With PET-MAD-S 1.6+D3(BJ) in UPET, the lattice parameter a and formation energy were calculated for 9 crystals of space group P31m that contain selenium. The table collects the results. The column for mean atomic mass comes straight from the formula of each crystal, not from the calculations.

\begin{tabular}{lrrr}
\hline
crystal & a (Å) & formation energy (eV/atom) & mean atomic mass (u) \\
\hline
Al4Te2SeS & 6.710 & -0.6320 & 59.27 \\
Ge2SnSe3S3 & 6.210 & -0.3205 & 66.34 \\
GeSn2Se3S3 & 6.349 & -0.4037 & 71.46 \\
Ga2In2TeSeS2 & 6.694 & -0.6055 & 79.97 \\
Zn2Cd2TeSe2S & 7.201 & -0.7324 & 84.15 \\
Ga12Te9SeS2 & 6.871 & -0.4865 & 88.67 \\
Ga12Te9Se2S & 6.892 & -0.4846 & 90.63 \\
Al2GaIn9Te3Se9 & 6.959 & -0.6032 & 93.78 \\
AlGa2In9Te3Se9 & 6.962 & -0.5928 & 95.56 \\
\hline
\end{tabular}

Sorting by lattice parameter a brings out a trend: the mean atomic mass is mostly higher where the lattice parameter a is larger, even if not in every case. Against this tendency, Al4Te2SeS has a larger lattice parameter a than GeSn2Se3S3 (6.710 Å against 6.349 Å) but a lower mean atomic mass (59.27 u against 71.46 u). Similar lattice parameter a (6.710 Å for Al4Te2SeS, 6.694 Å for Ga2In2TeSeS2) goes here with a clearly different mean atomic mass (59.27 u and 79.97 u).